The following mean nearest-neighbour distance and surface energy values were obtained from MACE 0.3.16 calculations with MACE-MPA-0. The set comprised 14 films that contain tellurium.

```
crystal           crystal structure    film  mean nearest-neighbour distance (Å)  surface energy (J/m²)
Cd3TeSeS(100)                  Imm2   8.7 Å                                2.622                   0.22
Sc2TeS2(010)                   Immm   7.6 Å                                2.600                   0.32
Pb3Te2S(100)                 I4/mmm   4.5 Å                                2.934                   0.12
In3SbTe2(100)                  Immm   8.6 Å                                2.951                   0.21
KNaTe(001)                     Pnma   9.2 Å                                3.179                   0.29
Cd4Te3Se(010)                    Cm   9.2 Å                                2.743                   0.15
ZnBe3TeSe2S(010)                 Cm   7.6 Å                                2.169                   0.42
Hg2TeSe(11-20)                 P3m1   4.6 Å                                2.687                   0.06
CaTiTeO2(11-20)                P3m1   3.7 Å                                2.087                   0.24
PdTe2(001)                     Pa-3  13.5 Å                                2.726                   0.19
CuBiTeO(100)                 P4/nmm   4.0 Å                                2.301                   0.21
Pb6Te5Se(10-10)               P-3m1   3.9 Å                                2.973                   0.33
In2Te2S(010)                     Cm   4.3 Å                                2.564                   0.21
ZrGeTe(100)                  P4/nmm   7.7 Å                                2.807                   1.02
```

No clear relation between the surface energy and the mean nearest-neighbour distance was found in this table. Of all entries, ZrGeTe(100) had the highest surface energy (1.02 J/m²) and Hg2TeSe(11-20) the lowest (0.06 J/m²).